Density of states near the Fermi level, outward shift of the neighbours and maximum shift of a host atom: results for point defects in crystals that contain titanium

Calculations with PBE in the unnamed plane-wave code gave density of states near the Fermi level, outward shift of the neighbours and maximum shift of a host atom for 10 point defects in crystals that contain titanium, as tabulated below.

| crystal | crystal structure | defect | DOS within 0.4 eV of the Fermi level (states/eV per atom) | mean outward shift of neighbours (Å) | max. shift of a host atom (Å) |
|---|---|---|---|---|---|
| Ti2C | Fd-3m | Ti vacancy, cell of 23 atoms | 0.718 | 0.068 | 0.07 |
| TiVSi2 | Pmmm | Ti-on-V antisite, cell of 32 atoms | 0.693 | 0.035 | 0.05 |
| TiNb | Cmmm | Ti-on-Nb antisite, cell of 32 atoms | 1.729 | 0.025 | 0.07 |
| Ti8Mn4Be3Os | Pm-3m | Be-on-Mn antisite (site 1 of 2), cell of 32 atoms | 0.672 | 0.008 | 0.04 |
| ZrTiInN | P-6m2 | In vacancy (next to 6 In and 6 Ti), cell of 31 atoms | 0.576 | -0.003 | 0.05 |
| TiNbMo2 | C2/m | Mo vacancy, cell of 31 atoms | 1.098 | -0.019 | 0.13 |
| TiTaN2 | P-3m1 | Ti-on-Ta antisite, cell of 36 atoms | 0.545 | -0.026 | 0.06 |
| TiW7 | P2/m | W vacancy (site 3 of 4), cell of 31 atoms | 0.656 | -0.042 | 0.06 |
| TiAlIr2 | P4/mmm | Ir vacancy, cell of 31 atoms | 0.431 | -0.051 | 0.12 |
| TiZn3AgP4 | P-43m | Ti vacancy, cell of 35 atoms | 0.532 | -0.100 | 0.12 |

Outward shift of the neighbours is largest for the Ti vacancy in Ti2C (0.068 Å) and smallest for the Ti vacancy in TiZn3AgP4 (-0.100 Å). The table shows a tendency for density of states near the Fermi level to be higher where outward shift of the neighbours is larger. An exception: the Ti vacancy in Ti2C has an outward shift of the neighbours of 0.068 Å against 0.025 Å for the Ti-on-Nb antisite in TiNb, so the larger value, but a density of states near the Fermi level of 0.718 states/eV per atom against 1.729 states/eV per atom, which is lower.